So far, 10 nitrogen vacancies have been calculated with PBEsol in VASP 6.6.1, and their maximum gap near the Fermi level, maximum shift of a host atom, outward shift of the neighbours and defect formation energy are listed in the table.

| crystal | crystal structure | defect | max. gap near the Fermi level (eV) | max. shift of a host atom (Å) | mean outward shift of neighbours (Å) | defect formation energy (eV) |
|---|---|---|---|---|---|---|
| Al7GaN8 | Pm | N vacancy (site 1 of 8), cell of 31 atoms | 2.89 | 0.04 | -0.024 | 6.048 |
| MgSnN2 | R3m | N vacancy (next to 1 Mg and 3 Sn), cell of 27 atoms | 0.50 | 0.11 | -0.015 | 1.733 |
| ZnGa6SiN8 | P-42m | N vacancy (next to 3 Ga and 1 Si), cell of 31 atoms | 1.20 | 0.19 | -0.049 | 4.307 |
| Ga2InN3 | P3m1 | N vacancy (site 2 of 6), cell of 35 atoms | 0.74 | 0.13 | 0.000 | 3.479 |
| Sc5GaN6 | Amm2 | N vacancy (site 5 of 6), cell of 23 atoms | 0.67 | 0.28 | 0.068 | 2.712 |
| Na2LiN3O6 | Imm2 | N vacancy (2-fold site), cell of 23 atoms | 0.70 | 0.77 | -0.458 | 1.459 |
| ScAl2InN4 | P2/m | N vacancy (next to 3 Al, 2 In and 1 Sc), cell of 31 atoms | 1.32 | 0.19 | 0.040 | 3.019 |
| MgGeN2 | P3m1 | N vacancy (next to 3 Ge and 1 Mg), +2% biaxial strain in the (0001) plane, cell of 35 atoms | 0.39 | 0.07 | 0.013 | 2.324 |
| AlGa2N3 | Cmc2_1 | N vacancy (site 1 of 3), cell of 23 atoms | 1.99 | 0.10 | -0.054 | 4.146 |
| AlN | wurtzite | N vacancy, cell of 47 atoms | 2.92 | 0.08 | -0.019 | 3.142 |

- Looking across the table, defect formation energy and maximum gap near the Fermi level tend to rise together, although the trend is not strict.
- For the N vacancy in ZnGa6SiN8 and the N vacancy in AlN, things go the other way: the N vacancy in ZnGa6SiN8 leads in defect formation energy with 4.307 eV against 3.142 eV, but its maximum gap near the Fermi level is smaller, at 1.20 eV compared with 2.92 eV.
- At 2.92 eV, the maximum gap near the Fermi level of the N vacancy in AlN is the largest in the set, while the N vacancy in MgGeN2 comes lowest with 0.39 eV.
- The 4 crystals that contain aluminium have a mean maximum gap near the Fermi level of 2.28 eV, and the others one of 0.70 eV.

Each defect is neutral, and its energy is for atoms exchanged with the pure elements.